### Calculated volume per atom and elastic constant C11 of crystals of four elements

We calculated the volume per atom and elastic constant C11 of 14 crystals of four elements. The method was PET-OMAD-S, and the program was UPET. The results are in the table. No calculation was needed for the mean atomic mass. The formula fixed it.

```
crystal               volume per atom (Å³)  mean atomic mass (u)  C11 (GPa)
LiGaSnS4 (I-4)                       22.68                    46         36
Ca6Bi3Br2Cl (P31m)                   35.34                    89         41
KLaSn2Se6 (P4/mmm)                   29.06                    89         43
Cd6Te2SeS3 (P3m1)                    28.28                    92         69
ZnAg2SnS4 (I-42m)                    22.25                    66         75
Pb8TeSeS6 (R-3m)                     26.95                   129         85
Ga4In3Sb2As5 (R3m)                   26.76                    89         88
AlGa2InAs4 (I-42m)                   24.07                    73         88
BaGaSnH (P3m1)                       23.16                    82         93
Cd2Sn2TeSe3 (P4/mmm)                 25.38                   103        117
Si3GeSnC3 (P3m1)                     13.91                    39        222
TiWSiC (R3m)                         12.73                    68        265
TiTaNb2C2 (P3m1)                     13.51                    73        363
ZrHfAl4C5 (R3m)                      11.81                    40        365
```

Elastic constant C11 and volume per atom tended to move in opposite directions. A higher elastic constant C11 usually came with a smaller volume per atom. An exception appeared with Pb8TeSeS6. Its elastic constant C11 of 85 GPa exceeded the 36 GPa of LiGaSnS4. Its volume per atom of 26.95 Å³ was nonetheless larger than that of LiGaSnS4, which was 22.68 Å³. The elastic constant C11 was highest for ZrHfAl4C5 (365 GPa) and lowest for LiGaSnS4 (36 GPa).